Table of minimum direct gap, mean nearest-neighbour distance and ionisation energy for films that contain sulfur

For 8 films that contain sulfur I have put together the minimum direct gap, mean nearest-neighbour distance and ionisation energy below. None of these numbers are measured. They come from r2SCAN calculations run in VASP 6.6.1.

```
crystal         crystal structure    film  minimum direct gap (eV)  mean nearest-neighbour distance (Å)  ionisation energy (eV)
CuAgS(010)                   Pnma   4.0 Å                     2.69                               2.2356                    5.45
GaCuS2(110)                 I-42d   9.4 Å                     1.76                               2.2441                    5.50
Ag2S(010)                    Cmcm  10.4 Å                     1.72                               2.4149                    6.08
ZrSnS4(110)                  Imma  10.3 Å                     1.39                               2.4537                    6.44
Cd5Se2S3(010)                  Cm   4.2 Å                     2.41                               2.4921                    6.12
PbS(001)                rock salt   5.9 Å                     2.12                               2.6588                    4.66
Ca3SeS2(11-20)              P-6m2  10.0 Å                     2.51                               2.7564                    4.60
K2S(111)             antifluorite  17.0 Å                     2.66                               3.2045                    3.33
```

There is a tendency for a larger minimum direct gap to go with a lower ionisation energy. It is a tendency, not a strict rule. Compare CuAgS(010) with Ca3SeS2(11-20): the minimum direct gap is 2.69 eV for CuAgS(010) and 2.51 eV for Ca3SeS2(11-20), so CuAgS(010) has the larger minimum direct gap. Even so, its ionisation energy of 5.45 eV is higher than the 4.60 eV of Ca3SeS2(11-20).

With a minimum direct gap of 2.69 eV, CuAgS(010) is very close to K2S(111) at 2.66 eV. Even so, the ionisation energy of CuAgS(010) is 5.45 eV, clearly apart from the 3.33 eV of K2S(111). The minimum direct gap ranges from 1.39 eV for ZrSnS4(110) up to 2.69 eV for CuAgS(010).